Calculations with PBEsol in VASP 6.6.1 gave the density of states near the Fermi level, work function and surface energy listed here for 15 films with (110) faces.

| crystal | crystal structure | film | DOS within 0.2 eV of the Fermi level (states/eV per atom) | work function (eV) | surface energy (J/m²) |
|---|---|---|---|---|---|
| MnFe2Co(110) | P4/mmm | 3.9 Å | 1.407 | 4.86 | 2.91 |
| Fe(110) | bcc | 7.9 Å | 1.222 | 4.92 | 2.88 |
| Ni(110) | fcc | 4.9 Å | 2.095 | 4.57 | 2.74 |
| Ta(110) | bcc | 18.5 Å | 1.273 | 4.84 | 2.60 |
| HfRu(110) | CsCl type | 18.1 Å | 0.438 | 4.39 | 2.56 |
| TaNiSi(110) | half-Heusler | 4.0 Å | 1.472 | 4.53 | 2.33 |
| TiAlNiRu(110) | P4mm | 8.6 Å | 0.487 | 4.59 | 2.11 |
| TiNbAl2Ru(110) | I4mm | 8.7 Å | 0.690 | 4.32 | 1.97 |
| ZnNi(110) | P4/mmm | 9.4 Å | 0.486 | 4.57 | 1.92 |
| ScAl(110) | CsCl type | 21.3 Å | 0.514 | 3.74 | 1.45 |
| YRh(110) | CsCl type | 12.0 Å | 0.652 | 3.65 | 1.43 |
| YSc4N5(110) | I4/mmm | 9.1 Å | 0.018 | 3.32 | 1.15 |
| SrCaN(110) | P2/m | 6.3 Å | 0.422 | 2.37 | 0.58 |
| RhPb(110) | CsCl type | 9.4 Å | 0.812 | 4.27 | 0.46 |
| Hg(110) | I4/mmm | 13.4 Å | 0.235 | 4.50 | 0.26 |

Of all entries, Fe(110) has the largest work function (4.92 eV) and SrCaN(110) the smallest (2.37 eV). Crystals with a larger work function mostly have a higher surface energy as well. The tendency does not hold for Hg(110) and ScAl(110). Although the work function of Hg(110), 4.50 eV, is larger than that of ScAl(110), 3.74 eV, its surface energy of 0.26 J/m² is lower than the 1.45 J/m² of ScAl(110). TaNiSi(110) and Hg(110) show that a similar work function need not mean a similar surface energy. The work functions are 4.53 eV and 4.50 eV, the surface energies 2.33 J/m² and 0.26 J/m².